### Computed elastic constant C11 and longitudinal speed of sound of crystals that contain aluminium

UPET calculations at the PET-OMat-S level provide the elastic constant C11 and longitudinal speed of sound listed here for 10 crystals that contain aluminium.

| crystal | structure | C11 (GPa) | longitudinal speed of sound (km/s) |
|---|---|---|---|
| Al2InBi3 | P3m1 | 61.96 | 3.076 |
| Mg2AlCuSe4 | I-42m | 71.92 | 4.641 |
| AlGa2Sb2P | I-4m2 | 102.56 | 4.589 |
| Al2In3P5 | R3m | 120.08 | 5.484 |
| MnCr3AlGa | P4mm | 265.02 | 6.413 |
| AlNiCuW | P4mm | 277.13 | 5.263 |
| LaAlFe2O6 | R3 | 281.13 | 6.708 |
| Ti4AlGeC2 | P-6m2 | 288.71 | 7.786 |
| Sc4AlIn2N7 | R3m | 361.58 | 7.844 |
| Al6InN7 | R-3m | 518.19 | 9.736 |

With 518.19 GPa, Al6InN7 has the highest elastic constant C11 listed, while Al2InBi3 has the lowest at 61.96 GPa. In most cases, the crystals whose elastic constant C11 is higher also have a higher longitudinal speed of sound. Compared with Mg2AlCuSe4, AlGa2Sb2P has the higher elastic constant C11 (102.56 GPa against 71.92 GPa), yet its longitudinal speed of sound, at 4.589 km/s against 4.641 km/s, is lower.